Table of maximum zone-centre phonon frequency without LO shift, volume per atom, effective hole mass and formation energy for crystals of space group R3m

Calculations with r2SCAN in the unnamed code were carried out for 10 crystals of space group R3m, and the resulting maximum zone-centre phonon frequency without LO shift, volume per atom, effective hole mass and formation energy are tabulated below.

| crystal | max. phonon at Γ, no LO shift (cm⁻¹) | volume per atom (Å³) | hole mass (mₑ) | formation energy (eV/atom) |
|---|---|---|---|---|
| LiYTe2 | 274 | 37.35 | 1.06 | -1.26 |
| Al2Ga3Sb5 | 329 | 29.10 | 0.11 | -0.25 |
| Ga3In2P5 | 380 | 22.42 | 0.25 | -0.43 |
| Al4CdAs4Se | 392 | 23.85 | 0.30 | -0.65 |
| Si3Ge11 | 405 | 22.16 | 0.10 | 0.01 |
| YSc3InN5 | 638 | 12.27 | 0.42 | -1.65 |
| Sc3GaInN5 | 664 | 11.22 | 0.61 | -1.30 |
| Al4P3N | 700 | 17.84 | 0.41 | -0.70 |
| BaCaTi2O6 | 822 | 12.33 | 1.29 | -3.38 |
| VGa3O7 | 1014 | 11.87 | 2.02 | -2.20 |

The maximum zone-centre phonon frequency without LO shift ranges from 274 cm⁻¹ for LiYTe2 to 1014 cm⁻¹ for VGa3O7. The maximum zone-centre phonon frequency without LO shift mostly decreases as the volume per atom increases.

Al4P3N does not follow this tendency. Compared with YSc3InN5, it has the larger volume per atom (17.84 Å³ against 12.27 Å³), but the higher maximum zone-centre phonon frequency without LO shift (700 cm⁻¹ against 638 cm⁻¹). In addition, BaCaTi2O6 deviates from the tendency when compared with Sc3GaInN5. Its volume per atom is larger (12.33 Å³ compared with 11.22 Å³), whereas its maximum zone-centre phonon frequency without LO shift is higher than that of Sc3GaInN5 (822 cm⁻¹ compared with 664 cm⁻¹). No statement on whether these crystals can be made is implied by the calculations. Some of them have not been made and exist only on paper.